# Crystals that contain boron: minimum direct gaps

This table collects calculated minimum direct gaps for 8 crystals that contain boron, obtained with PBE as implemented in Quantum ESPRESSO. The crystal structures were relaxed with r2SCAN before these calculations. No calculation is needed for the mean atomic mass, which is determined by the formula.

```
crystal    structure  minimum direct gap (eV)  mean atomic mass (u)
MgB2C2          Pnnm                    1.812                 13.99
Al5BN6            R3                    4.475                 19.15
InB5N6            Cm                    0.745                 21.08
Y2Al3BN6          Cm                    2.364                 29.47
Al3In2BN6         Cm                    1.619                 33.79
In2BN3        P6_3mc                    0.398                 47.08
Al2BAs3         P3m1                    0.249                 48.26
In5BN6            R3                    0.214                 55.75
```

For minimum direct gap, the extremes are Al5BN6 with 4.475 eV and In5BN6 with 0.214 eV. In general, a larger minimum direct gap goes with a lower mean atomic mass in this table, though not in every case. For Al5BN6 and MgB2C2, the tendency is reversed. Although Al5BN6 has the larger minimum direct gap (4.475 eV against 1.812 eV), its mean atomic mass of 19.15 u is higher than that of MgB2C2, 13.99 u. A mean minimum direct gap of 0.744 eV holds for the 4 crystals that contain indium, against 2.225 eV for all others.